The table contains 12 crystals that contain manganese together with their volume per atom and magnetocrystalline anisotropy energy, which were calculated with LDA in the unnamed code. No calculation was needed for the mean atomic mass, as it was obtained from the formula of each crystal.

| crystal | structure | volume per atom (Å³) | magnetic anisotropy, positive for an easy axis (meV/atom) | mean atomic mass (u) |
|---|---|---|---|---|
| Mn3Sn | P6_3/mmc | 12.75 | -0.1394 | 71 |
| Mn3Ge | P6_3/mmc | 11.04 | -0.1178 | 59 |
| MnInNiRh | Pmmm | 13.72 | -0.0777 | 83 |
| MnAlNiAu | Pmmm | 12.89 | -0.0770 | 84 |
| MnB2 | P6/mmm | 7.17 | -0.0331 | 26 |
| MnCoGe | P6_3/mmc | 11.28 | -0.0136 | 62 |
| Mn4N | Pm-3m | 9.66 | 0.0000 | 47 |
| MnNi | CsCl type | 11.31 | 0.0000 | 57 |
| MnCoRhGe | F-43m | 12.14 | 0.0000 | 72 |
| Mn3Ge2Sn | P6/mmm | 14.86 | 0.0273 | 71 |
| MnN | I4/mmm | 8.06 | 0.0791 | 34 |
| LaMnGe | P4/nmm | 19.70 | 0.1969 | 89 |

Within this set of crystals, volume per atom and magnetocrystalline anisotropy energy showed no clear connection.

The volumes from LDA were likely slightly too small, which would make the densities slightly too high.